Listed below are the maximum zone-centre phonon frequency without LO shift and Poisson's ratio of 7 crystals of two elements, each computed at the PW91 level with SIESTA.

\begin{tabular}{lrr}
\hline
crystal & max. phonon at Γ, no LO shift (cm⁻¹) & Poisson's ratio \\
\hline
TiAu (CsCl type) & 129 & 0.4175 \\
CdSe (zinc blende) & 164 & 0.3614 \\
InAs (zinc blende) & 204 & 0.2842 \\
InP (zinc blende) & 291 & 0.2773 \\
AlIr (CsCl type) & 294 & 0.3234 \\
InN (zinc blende) & 427 & 0.3163 \\
Ge5C3 (P-43m) & 575 & 0.1638 \\
\hline
\end{tabular}

When the crystals were compared pairwise, the one with the higher Poisson's ratio usually had the lower maximum zone-centre phonon frequency without LO shift. An exception was AlIr, whose Poisson's ratio of 0.3234 exceeded the 0.2842 of InAs, while its maximum zone-centre phonon frequency without LO shift of 294 cm⁻¹ was higher than the 204 cm⁻¹ of InAs. The highest maximum zone-centre phonon frequency without LO shift in the set belonged to Ge5C3, at 575 cm⁻¹, while TiAu had the lowest maximum zone-centre phonon frequency without LO shift, at 129 cm⁻¹.